## Overview of the calculated density and mean nearest-neighbour distance of crystals that contain tin

Calculations with PBE in VASP 6.6.1 were carried out for 11 crystals that contain tin. The resulting density and mean nearest-neighbour distance are summarized in the table. Unlike the other quantities, the mean atomic mass was not calculated but derived from the formula.

```
crystal,density (g/cm³),mean nearest-neighbour distance (Å),mean atomic mass (u)
Sn3PbTe2Se2 (I4/mmm),6.514,3.12,122.06
Co2NiSn6 (P-3m1),8.112,2.67,98.76
HfSn3Se8 (R-3m),5.794,2.72,97.20
SnTeS (F-43m),5.184,2.75,92.79
ScMn6Sn6 (P6/mmm),7.966,2.74,83.60
Zn3SnSe4 (P4/mmm),6.078,2.66,78.84
Cu2ZnSnSe4 (Pmm2),5.408,2.45,78.38
SnC (Cm),5.812,1.98,65.36
CdCu2SnS4 (I-42m),4.621,2.38,60.81
ZrSn3O8 (Fmm2),2.583,1.94,47.95
Mg2SnP2 (P-4m2),3.554,2.70,45.85
```

The mean nearest-neighbour distance is largest for Sn3PbTe2Se2 (3.12 Å) and smallest for ZrSn3O8 (1.94 Å). Crystals with a larger mean nearest-neighbour distance tend to have a higher mean atomic mass as well. Counter to the trend, ScMn6Sn6 shows a mean atomic mass of 83.60 u, which is lower than the 98.76 u found for Co2NiSn6, even though ScMn6Sn6 has the larger mean nearest-neighbour distance (2.74 Å against 2.67 Å). The mean atomic mass of Co2NiSn6 is 98.76 u, that of Mg2SnP2 is 45.85 u, although their mean nearest-neighbour distances are close, at 2.67 Å and 2.70 Å.